## Point defects in crystals that contain aluminium: gap between filled and empty levels and defect formation energy

None of the values below were measured. The gap between filled and empty levels and defect formation energy of these 7 point defects in crystals that contain aluminium were calculated with r2SCAN in VASP 6.6.1.

```
crystal       crystal structure                                                      defect  gap between filled and empty levels (eV)  defect formation energy (eV)
ScAl2GaN4                    Pm                  Al vacancy (site 2 of 2), cell of 31 atoms                                       0.8                           9.0
Al3In3Sb4As2               P3m1           Al-on-In antisite (site 1 of 3), cell of 48 atoms                                       0.1                          −0.1
Al4Ga3AsP6                  R3m  Al-on-Ga antisite (next to 1 As and 3 P), cell of 42 atoms                                       1.5                          −0.4
YSc2AlN4                   C2/m                          Y-on-Al antisite, cell of 32 atoms                                       0.7                          −1.4
Al2InB5N8                 I-4m2            Al-on-B antisite (4-fold site), cell of 32 atoms                                       3.7                          −1.6
Al3InN4                   P-43m                         Al-on-In antisite, cell of 32 atoms                                       3.1                          −3.4
Ti3Al                  P6_3/mmc                            N interstitial, cell of 25 atoms                                       0.0                          −4.1
```

Knowing the defect formation energy of a crystal here says little about its gap between filled and empty levels.

Only neutral defects are considered, and the energies count atoms as exchanged with the pure elements.